The work function, mean nearest-neighbour distance and surface energy of films with (001) faces from calculation

For 11 films with (001) faces, the work function, mean nearest-neighbour distance and surface energy listed in the table are results of calculations carried out with VASP 6.6.1 at the PBE level.

```
crystal,crystal structure,film,work function (eV),mean nearest-neighbour distance (Å),surface energy (J/m²)
YBi(001),rock salt,12.7 Å,4.0,3.123,0.468
Al(001),fcc,22.2 Å,4.3,2.852,0.956
CoNiAs2(001),Pnnm,9.1 Å,5.0,2.337,1.032
Zr3CN2(001),I4/mmm,7.0 Å,2.4,2.263,1.188
CoNiSiGe(001),P2_1/m,17.8 Å,4.4,2.297,1.606
TiSi2(001),Fddd,4.3 Å,3.9,2.478,1.811
CoSi(001),P2_13,6.6 Å,4.6,2.306,1.905
TiMo(001),P2_1/m,15.2 Å,3.4,2.589,2.215
HfPtSi(001),Pnma,7.6 Å,4.1,2.565,2.276
Ta2Mo(001),Fmmm,13.6 Å,4.7,2.703,2.496
Fe(001),bcc,18.4 Å,3.9,2.447,2.517
```

At one end of the range of surface energies stands Fe(001) with 2.517 J/m², at the other YBi(001) with 0.468 J/m². Within this table, the mean nearest-neighbour distance and the surface energy show no clear relation to each other. Although the mean nearest-neighbour distances of CoNiAs2(001) (2.337 Å) and CoSi(001) (2.306 Å) are almost equal, their surface energies differ markedly, at 1.032 J/m² and 1.905 J/m².